This page collects calculated Poisson's ratio, product of resistivity and mean free path and volume per atom for 13 crystals of space group P-3m1. The calculations were carried out in VASP at the PBEsol level.

```
crystal   Poisson's ratio  resistivity × mean free path (×10⁻¹⁶ Ω m²)  volume per atom (Å³)
NiRh2               0.276                                       3.977                12.608
AlCu2Ag             0.346                                       9.497                13.734
TaVC2               0.250                                      10.008                10.398
AlRu3Si2            0.293                                      12.418                12.474
Al3Pt2              0.288                                      17.119                15.870
CuAuSn2             0.345                                       9.731                20.382
CuAgSn2             0.338                                      10.217                20.333
MgZn2Au3            0.377                                       9.939                15.980
Al3Co2Ir            0.274                                      15.954                12.072
Sc2Al3Ni            0.331                                      20.976                16.265
Zn2Cu3Pd            0.398                                       7.792                12.613
CdAg2Au             0.387                                      10.330                17.406
HfV2C3              0.213                                      14.510                 9.864
```

When the crystals are compared by volume per atom, those with the larger values are mostly found to have a higher Poisson's ratio too. CuAgSn2 and Zn2Cu3Pd go against this. Although the volume per atom of CuAgSn2 (20.333 Å³) is larger than that of Zn2Cu3Pd (12.613 Å³), a lower Poisson's ratio is obtained for CuAgSn2: 0.338 against 0.398. Among the listed crystals, 3 contain gold. Their mean Poisson's ratio is 0.370, against 0.301 for the others.